**Results for point defects in crystals that contain silicon: substitution energy and change in volume per atom**

For each of 11 point defects in crystals that contain silicon, the workflow calculated the substitution energy and change in volume per atom with r2SCAN, using GPAW. The results are collected in the following table.

| crystal | crystal structure | defect | substitution energy (eV) | change in volume (%) |
|---|---|---|---|---|
| Si4GeC3 | P-43m | B-doped, cell of 32 atoms | -2.1 | -3.76 |
| Si5Ge7 | P3m1 | B-doped, cell of 36 atoms | 0.9 | -2.46 |
| Si4SnC5 | P3m1 | Ge-doped, cell of 40 atoms | -1.8 | -1.68 |
| SiGe7 | Amm2 | Al-doped, cell of 32 atoms | 0.2 | 0.14 |
| Si | Ia-3 | Al-doped, cell of 32 atoms | 0.6 | 0.31 |
| SiGe5 | P3m1 | As-doped, cell of 36 atoms | 0.5 | 0.96 |
| Ti2Si3C5 | P3m1 | Sc-doped, cell of 30 atoms | 1.5 | 1.36 |
| Ba3Si4 | P4_2/mnm | Cs-doped, cell of 28 atoms | 2.1 | 1.53 |
| Si3GeO8 | Cmmm | Al-doped, cell of 24 atoms | 0.9 | 1.79 |
| VSiC2 | P3m1 | Bi-doped, cell of 48 atoms | 4.0 | 2.55 |
| CoSi2 | fluorite | Al-doped, cell of 24 atoms | 2.4 | 3.61 |

Across the table, crystals with a higher substitution energy mostly have a larger change in volume per atom as well, although the link is not strict. One exception is B-doped Si5Ge7 compared with As-doped SiGe5. Although the substitution energy of B-doped Si5Ge7 is higher, at 0.9 eV against 0.5 eV, its change in volume per atom of -2.46 % is smaller than the 0.96 % of As-doped SiGe5.

The defects are neutral, and their energies refer to atoms exchanged with the pure elements.